The following table summarises the static permittivity, electronic permittivity, volume per atom and minimum direct gap obtained so far for 6 crystals of four elements. Every value comes from a calculation with PBEsol, run in VASP.

```
crystal     structure  static relative permittivity  electronic relative permittivity  volume per atom (Å³)  minimum direct gap (eV)
Li2PNO2        Cmc2_1                           6.5                             3.027                   9.6                     5.78
K2NaAlF6        Fm-3m                           7.1                             2.016                  13.4                     7.02
MgZnCd2S4          Pm                           8.6                             5.553                  22.8                     1.64
Rb2CdSe2O6       R-3m                           8.7                             3.292                  17.1                     3.95
Sr2ZrGeO6       Fm-3m                          31.8                             4.444                  12.4                     4.27
TiMoN2O2         C2/m                          65.5                            10.018                  12.4                     1.58
```

There is a general tendency for the electronic permittivity to be lower where the minimum direct gap is larger, even if not every crystal follows it. This tendency does not hold everywhere. Sr2ZrGeO6 has a larger minimum direct gap than Rb2CdSe2O6 (4.27 eV against 3.95 eV), yet its electronic permittivity of 4.444 is higher than the 3.292 of Rb2CdSe2O6. The minimum direct gap ranges from 1.58 eV for TiMoN2O2 up to 7.02 eV for K2NaAlF6.